### Comparing transverse speed of sound, density of states near the Fermi level, maximum zone-centre phonon frequency without LO shift and elastic constant C12 among crystals of two elements

We begin with a table of 16 crystals of two elements. It shows the transverse speed of sound, density of states near the Fermi level, maximum zone-centre phonon frequency without LO shift and elastic constant C12 of each crystal, calculated in Quantum ESPRESSO with PBEsol.

| crystal | structure | transverse speed of sound (km/s) | DOS within 0.2 eV of the Fermi level (states/eV per atom) | max. phonon at Γ, no LO shift (cm⁻¹) | C12 (GPa) |
|---|---|---|---|---|---|
| AlIr7 | Fm-3m | 3.2 | 0.765 | 269.9 | 250 |
| TaNb7 | I4/mmm | 1.9 | 1.482 | 219.2 | 186 |
| NiCu3 | Cu3Au type | 2.6 | 0.534 | 278.1 | 168 |
| ZnRh | CsCl type | 2.8 | 0.783 | 235.7 | 167 |
| AlPd | CsCl type | 2.7 | 0.315 | 238.5 | 154 |
| V3Co | Pm-3n | 4.1 | 0.769 | 382.2 | 126 |
| ScNi2 | cubic Laves | 3.2 | 0.722 | 342.9 | 125 |
| CuAg7 | Fm-3m | 2.0 | 0.287 | 198.2 | 109 |
| TiFe | CsCl type | 3.8 | 0.287 | 252.3 | 108 |
| HfS | WC type | 3.1 | 0.066 | 321.4 | 105 |
| TiZn3 | Cu3Au type | 2.7 | 0.763 | 267.1 | 102 |
| Al3Ag | Cu3Au type | 2.2 | 0.341 | 285.9 | 61 |
| BaSi2 | CdI2 type | 3.0 | 0.366 | 414.9 | 37 |
| CaTl3 | Cu3Au type | 1.3 | 0.543 | 144.7 | 33 |
| GePb | zinc blende | 1.6 | 0.170 | 178.5 | 33 |
| CaCd | CsCl type | 2.1 | 0.636 | 150.1 | 29 |

In most cases, a crystal whose transverse speed of sound is higher also has a maximum zone-centre phonon frequency without LO shift that is higher. Not every crystal fits this picture. For ZnRh the transverse speed of sound is 2.8 km/s, which is higher than the 2.2 km/s of Al3Ag, but for Al3Ag the maximum zone-centre phonon frequency without LO shift is 285.9 cm⁻¹, and that of ZnRh, 235.7 cm⁻¹, is lower.

Another exception is found when TiFe is compared with BaSi2. The transverse speed of sound of TiFe is higher, at 3.8 km/s compared with 3.0 km/s for BaSi2, but its maximum zone-centre phonon frequency without LO shift of 252.3 cm⁻¹ is lower than the value of 414.9 cm⁻¹ for BaSi2. Of the crystals in the table, BaSi2 has the highest maximum zone-centre phonon frequency without LO shift, 414.9 cm⁻¹, and CaTl3 has the lowest, 144.7 cm⁻¹.